# Results for point defects in crystals that contain nickel: density of states near the Fermi level and defect formation energy

Using GPAW, the density of states near the Fermi level and defect formation energy of 10 point defects in crystals that contain nickel were calculated with PBE. The results are tabulated below.

| crystal | crystal structure | defect | DOS within 0.4 eV of the Fermi level (states/eV per atom) | defect formation energy (eV) |
|---|---|---|---|---|
| NiAsSe | P2_13 | Ni-on-As antisite, cell of 24 atoms | 0.6 | 1.63 |
| Al4NiRhRu2 | R-3m | Ni vacancy, cell of 31 atoms | 0.3 | 2.03 |
| Al6NiRh2Ru3 | Immm | Al-on-Ru antisite (8-fold site), cell of 24 atoms | 0.3 | 1.48 |
| NiPdGe | P4/nmm | Ni vacancy, cell of 23 atoms | 0.2 | 0.89 |
| NiTe2 | CdI2 type | Ni-on-Te antisite, cell of 27 atoms | 0.6 | 1.20 |
| Al3NiCu2 | P2/m | Al vacancy (site 4 of 4), cell of 23 atoms | 0.3 | 1.16 |
| TiAlNi2 | Heusler | Ni vacancy, cell of 31 atoms | 0.8 | 1.31 |
| CoNiSi2As2 | R3m | Si vacancy (next to 6 As, 3 Co and 1 Ni), cell of 23 atoms | 0.5 | 0.11 |
| Al3NiAg2 | P4/mmm | Ag-on-Ni antisite, cell of 24 atoms | 0.3 | 1.98 |
| Al5Ni2 | P6_3/mmc | C interstitial, cell of 29 atoms | 0.4 | 1.62 |

In these data, the defect formation energy gives no clear indication of the density of states near the Fermi level. The density of states near the Fermi level is highest for the Ni vacancy in TiAlNi2 and lowest for the Ni vacancy in NiPdGe, with values of 0.8 states/eV per atom and 0.2 states/eV per atom respectively. All defects are taken as neutral. Their energies refer to atoms exchanged with the pure elements.